For 8 point defects in crystals that contain bromine, the density of states near the Fermi level, change in volume per atom and distance to the site's neighbours were calculated with PBEsol using VASP, and the results are collected in the table below.

```
crystal    crystal structure                      defect  DOS within 0.4 eV of the Fermi level (states/eV per atom)  change in volume (%)  mean distance to neighbours (Å)
NaTiBrN                  R3m                     14.3% S                                                      0.429                -1.643                           3.0387
BaNa2BrN              P4/mmm                    6.25% Cd                                                      0.209                 0.168                           2.0788
NdBi2BrO4             P4/mmm  Ge-doped, cell of 32 atoms                                                      0.611                -1.939                           2.1276
Na2BrN                 P-6m2   C-doped, cell of 32 atoms                                                      0.268                 1.026                           1.2189
Y2AsBr3               P4/mmm  Se-doped, cell of 24 atoms                                                      0.183                -0.100                           2.8995
Ti2BrNF2                Pmmm                    16.7% Te                                                      0.369                 1.026                           2.6951
K2OsBr6                Fm-3m   S-doped, cell of 36 atoms                                                      0.440                -1.463                           2.1136
Cu2SeBr                  R3m                    14.3% Cl                                                      0.513                -1.001                           2.3564
```

At 0.611 states/eV per atom, the density of states near the Fermi level of Ge-doped NdBi2BrO4 is the highest in the set. At the other end, Se-doped Y2AsBr3 has a density of states near the Fermi level of 0.183 states/eV per atom. There is a broad tendency for a higher density of states near the Fermi level to go with a smaller change in volume per atom. For Ti2BrNF2 with 16.7% Te and Se-doped Y2AsBr3 the pattern is reversed: Ti2BrNF2 with 16.7% Te has the higher density of states near the Fermi level (0.369 states/eV per atom vs 0.183 states/eV per atom) but the larger change in volume per atom (1.026 % vs -0.100 %).